**Results for the mean nearest-neighbour distance, elastic constant C44 and elastic constant C13 of crystals that contain boron**

We calculated the mean nearest-neighbour distance, elastic constant C44 and elastic constant C13 of 10 crystals that contain boron with PBEsol, using the unnamed code, and collected the results in the table below.

| crystal | mean nearest-neighbour distance (Å) | C44 (GPa) | C13 (GPa) |
|---|---|---|---|
| CaB3C3 (R3m) | 1.671 | 55.61 | 181 |
| ZrNbB4 (P6/mmm) | 2.028 | 260.23 | 155 |
| GaBP2 (P3m1) | 2.095 | 62.28 | 42 |
| Ga4BSb2As3 (R3m) | 2.406 | 38.40 | 35 |
| InBAsP (R3m) | 2.141 | 43.32 | 47 |
| HfTiB2 (P4/mmm) | 2.322 | 53.72 | 56 |
| ZrVB2 (P4/mmm) | 2.275 | 82.31 | 67 |
| Cr3B2 (P4/mbm) | 2.035 | 238.46 | 192 |
| CrB2 (P6_3/mmc) | 1.849 | 250.08 | 128 |
| TiMo2B6 (R-3m) | 1.941 | 184.22 | 194 |

Among these crystals, the elastic constant C44 was highest for ZrNbB4, with 260.23 GPa, and lowest for Ga4BSb2As3, with 38.40 GPa. Crystals with a higher elastic constant C44 mostly showed a higher elastic constant C13 as well. The comparison of ZrNbB4 with TiMo2B6 ran counter to this: an elastic constant C44 of 260.23 GPa against 184.22 GPa came with an elastic constant C13 of 155 GPa against 194 GPa, so the elastic constant C13 of ZrNbB4 was lower. The trend was likewise not followed by GaBP2 relative to HfTiB2. The elastic constant C44 was 62.28 GPa for GaBP2 and 53.72 GPa for HfTiB2, while the elastic constant C13 was 42 GPa for GaBP2 and 56 GPa for HfTiB2, so a higher elastic constant C44 was paired with an elastic constant C13 that was lower.